**Results for crystals of space group Pmmn: density of states near the Fermi level and minimum optical phonon frequency**

For this report I calculated the density of states near the Fermi level and minimum optical phonon frequency of 9 crystals of space group Pmmn with PBE, using VASP 6.6.1, and the results are collected in the table.

```
crystal  DOS within 0.2 eV of the Fermi level (states/eV per atom)  min. optical phonon at Γ (cm⁻¹)
NiPd                                                           1.6                            110.1
RhRu3                                                          1.0                            110.4
TiAgPd2                                                        0.6                             91.9
CoSi                                                           0.6                            173.1
AgSn                                                           0.4                             40.4
CuAg2Sn                                                        0.3                             49.7
NiSi                                                           0.3                            174.0
AlCu                                                           0.3                            115.3
AlAg                                                           0.2                             90.5
```

For these crystals, knowing the density of states near the Fermi level does not tell me much about the minimum optical phonon frequency. The 4 crystals that contain silver have a mean density of states near the Fermi level of 0.4 states/eV per atom, while the others have a mean of 0.8 states/eV per atom.